# Table of distance to the site's neighbours and substitution energy for point defects in crystals that contain silicon

Each row is one of 14 point defects in crystals that contain silicon. The columns hold the distance to the site's neighbours and substitution energy. We calculated them in the unnamed plane-wave code with r2SCAN.

| crystal | crystal structure | defect | mean distance to neighbours (Å) | substitution energy (eV) |
|---|---|---|---|---|
| HfTiSi4 | Amm2 | Zr-doped, cell of 54 atoms | 2.7852 | -0.270 |
| Hf5Si3 | P6_3/mcm | Ge-doped, cell of 48 atoms | 2.9041 | 0.122 |
| TiSiGe | F222 | Zn-doped, cell of 36 atoms | 2.7437 | 0.704 |
| Zr3TiPt4Si4 | Pm | Ni-doped, cell of 24 atoms | 2.7675 | 0.792 |
| SiGe | zinc blende | Sb-doped, cell of 54 atoms | 2.6102 | 1.073 |
| Zr3Ti3SiGe2 | P-62m | Bi-doped, cell of 54 atoms | 2.9091 | 1.218 |
| TiSiC2 | P3m1 | P-doped, cell of 48 atoms | 2.3005 | 1.444 |
| CoNiSi2 | Pmc2_1 | Sn-doped, cell of 32 atoms | 2.5559 | 1.608 |
| CdCuAgSiS4 | I-4 | Au-doped, cell of 32 atoms | 2.5076 | 1.944 |
| WSi2 | P6_222 | Tl-doped, cell of 27 atoms | 2.7305 | 3.642 |
| SiC | P3m1 | Co-doped, cell of 40 atoms | 1.9273 | 3.864 |
| Ca3SiO | Imma | P-doped, cell of 30 atoms | 2.5979 | 6.172 |
| Si3GeO8 | C2 | Ga-doped, cell of 48 atoms | 1.8106 | 6.229 |
| SiO2 | P3_221 | Cd-doped, cell of 54 atoms | 2.0614 | 11.389 |

The largest distance to the site's neighbours belongs to Bi-doped Zr3Ti3SiGe2 (2.9091 Å). The smallest distance to the site's neighbours belongs to Ga-doped Si3GeO8 (1.8106 Å). The substitution energy and the distance to the site's neighbours mostly move in opposite directions here. Where the substitution energy is higher, the distance to the site's neighbours is usually smaller. Bi-doped Zr3Ti3SiGe2 and Zn-doped TiSiGe break the pattern. Bi-doped Zr3Ti3SiGe2 has the higher substitution energy, at 1.218 eV against 0.704 eV. Its distance to the site's neighbours, 2.9091 Å, is larger than the 2.7437 Å of Zn-doped TiSiGe.